### Mean nearest-neighbour distance and surface energy of films that contain carbon

For 11 films that contain carbon, mean nearest-neighbour distance and surface energy were calculated with PET-MAD-S 1.6 using UPET 0.3.1. The results are listed below.

```
crystal,crystal structure,film,mean nearest-neighbour distance (Å),surface energy (J/m²)
MoSi3C4(11-20),P3m1,4.6 Å,1.8291,2.5
ScGa3C3(11-20),P-6m2,5.1 Å,1.9738,0.9
TaVC2(10-10),R-3m,4.4 Å,2.0029,3.8
VC(001),rock salt,10.4 Å,2.0093,1.3
Ge3C(11-20),P3m1,5.5 Å,2.0315,0.7
Ta3CN2(010),Amm2,13.8 Å,2.0632,3.1
ZrTa2C3(10-10),P-3m1,8.4 Å,2.0871,3.9
InC(0001),P6_3/mmc,7.5 Å,2.2193,0.6
HfTiSiC(010),Pmc2_1,9.6 Å,2.2421,2.1
HfC(110),rock salt,13.0 Å,2.2495,3.8
Nb2CS(010),Imm2,7.9 Å,2.2641,2.4
```

Mean nearest-neighbour distance does not follow surface energy in any clear way across this table. The largest mean nearest-neighbour distance in the table belongs to Nb2CS(010) at 2.2641 Å, the smallest to MoSi3C4(11-20) at 1.8291 Å.